## Density and mean nearest-neighbour distance for a set of crystals that contain germanium

For this report I calculated the density and mean nearest-neighbour distance of 10 crystals that contain germanium, using PBE in VASP, and the results are gathered in the table below. It should be said that the mean atomic mass is taken from the formula and is not an output of the calculations. With PBE, calculated volumes are usually a little larger than measured, and the densities are correspondingly slightly too low.

| crystal | density (g/cm³) | mean atomic mass (u) | mean nearest-neighbour distance (Å) |
|---|---|---|---|
| Hg2GeSe4 (I-4) | 6.621 | 113 | 2.50 |
| CsGeI2Br (Pmm2) | 4.405 | 108 | 3.14 |
| Ge4Te2SeS (P2/m) | 5.636 | 82 | 2.84 |
| RuMoSiGe (Pmm2) | 8.791 | 74 | 2.58 |
| HfNi3Si3Ge (Pm) | 7.663 | 64 | 2.40 |
| Ti2Co2SiGe (Pmn2_1) | 6.466 | 52 | 2.41 |
| HfSiGe4N8 (C2/m) | 6.834 | 44 | 1.94 |
| Si2Ge (C2/m) | 3.330 | 43 | 2.38 |
| HfSi5Ge2C4 (Pmm2) | 4.907 | 43 | 2.06 |
| ZrSi5Ge3C3 (P3m1) | 4.059 | 40 | 2.07 |

Crystals whose mean atomic mass is higher mostly turn out to have a larger mean nearest-neighbour distance as well. One exception concerns Hg2GeSe4 and Ge4Te2SeS. The mean atomic mass is higher for Hg2GeSe4 (113 u) than for Ge4Te2SeS (82 u), while the mean nearest-neighbour distance of Hg2GeSe4, at 2.50 Å, is smaller than that of Ge4Te2SeS, at 2.84 Å. Looking at the mean nearest-neighbour distance, the two ends of the range are CsGeI2Br at 3.14 Å and HfSiGe4N8 at 1.94 Å.